Crystals of space group Fm-3m and their volume per atom and elastic constant C12

So far, 11 crystals of space group Fm-3m have been calculated with PET-OMAD-S in UPET 0.3.1, and their volume per atom and elastic constant C12 are listed in the table.

| crystal | volume per atom (Å³) | C12 (GPa) |
|---|---|---|
| Sr6TiO8 | 16.441 | 52 |
| Ba2YNbO6 | 14.907 | 68 |
| Li3Pb | 18.088 | 23 |
| Cs2AlInCl6 | 29.750 | 12 |
| Sr2CuWSe6 | 23.959 | 63 |
| Sr6ZrO8 | 17.041 | 52 |
| Sr6HfO8 | 16.977 | 51 |
| Li3Mg | 19.911 | 17 |
| LiPt7 | 14.540 | 190 |
| Ca2ZnWO6 | 11.976 | 105 |
| Li3Ge | 14.708 | 28 |

The highest elastic constant C12 in the table belongs to LiPt7, at 190 GPa, and the lowest to Cs2AlInCl6, at 12 GPa. With some exceptions, the crystals whose elastic constant C12 is higher show a smaller volume per atom. The trend does not hold for Sr2CuWSe6 and Li3Ge. Although Sr2CuWSe6 has the higher elastic constant C12 (63 GPa against 28 GPa), its volume per atom is larger: 23.959 Å³ against 14.708 Å³.